The table covers 9 crystals of two elements. Its columns give the densities, computed with PBEsol in VASP. Unlike the other values, the mean atomic mass is simply worked out from the formula.

| crystal | structure | density (g/cm³) | mean atomic mass (u) |
|---|---|---|---|
| Ir2P | antifluorite | 16.23 | 138.5 |
| TaCo | CsCl type | 14.39 | 119.9 |
| BN | CsCl type | 3.43 | 12.4 |
| LiCl | wurtzite | 1.75 | 21.2 |
| CsH | P6_3/mmc | 3.03 | 67.0 |
| CuI | P6_3/mmc | 5.70 | 95.2 |
| SiGe5 | I-4m2 | 4.86 | 65.2 |
| Cs2As | antifluorite | 3.76 | 113.6 |
| K3Na | Fm-3m | 0.97 | 35.1 |

Of all the crystals here, Ir2P has the highest density: 16.23 g/cm³. At the other end sits K3Na, with 0.97 g/cm³. On the whole, a crystal with a higher mean atomic mass also has a higher density. This is a tendency, not a law.

Compare K3Na and BN. K3Na has the higher mean atomic mass, 35.1 u against 12.4 u. But its density, 0.97 g/cm³, is lower than the 3.43 g/cm³ of BN. The atoms of K3Na are heavier than those of BN. Even so, K3Na is less dense. Its volume per atom is 60.27 Å³, compared with 6.01 Å³. Since density is mean atomic mass over volume per atom, the larger volume explains it fully.